Calculated c-axis phonon-limited resistivity at 300 K, mean nearest-neighbour distance and density for crystals that contain tantalum

This table contains calculated values of c-axis phonon-limited resistivity at 300 K, mean nearest-neighbour distance and density for 17 crystals that contain tantalum. The calculations used r2SCAN and were carried out in the unnamed plane-wave code.

| crystal | c-axis phonon-limited resistivity at 300 K (μΩ cm) | mean nearest-neighbour distance (Å) | density (g/cm³) |
|---|---|---|---|
| ZrTaN (P4/nmm) | 29.05 | 2.1494 | 10.956 |
| Ta3C2 (R-3m) | 9.45 | 2.1892 | 14.805 |
| TaNbN2 (P-3m1) | 25.80 | 2.2210 | 11.600 |
| Hf2TaN3 (P-6m2) | 88.49 | 2.2525 | 13.974 |
| TaMoAsC (P3m1) | 62.17 | 2.3299 | 11.111 |
| HfTaAlC (P-6m2) | 39.66 | 2.3862 | 10.848 |
| Ti2TaSi2 (P4/mbm) | 13.84 | 2.5015 | 7.270 |
| TaMoSi (P-62m) | 36.99 | 2.5559 | 11.082 |
| Ta2Ni (I4/mcm) | 31.64 | 2.5565 | 15.065 |
| Ta4Al3 (P6/mmm) | 44.10 | 2.6414 | 11.536 |
| TiTaCu (P4/nmm) | 63.00 | 2.6867 | 10.460 |
| Ta2Si3Ge (P4mm) | 13.53 | 2.6909 | 9.642 |
| TaRh6Mo (P-6m2) | 14.57 | 2.6946 | 13.064 |
| Ta2V (I4/mmm) | 36.43 | 2.7327 | 13.842 |
| TaAl6Cu (P4/mmm) | 30.01 | 2.7457 | 5.542 |
| Ta3Mo2 (R-3m) | 13.02 | 2.7505 | 14.412 |
| TaSb2 (I4/mcm) | 31.61 | 2.8974 | 10.645 |

The largest value of c-axis phonon-limited resistivity at 300 K is found for Hf2TaN3, the smallest for Ta3C2. The two values are 88.49 μΩ cm and 9.45 μΩ cm. In this set of crystals, mean nearest-neighbour distance shows no clear dependence on c-axis phonon-limited resistivity at 300 K.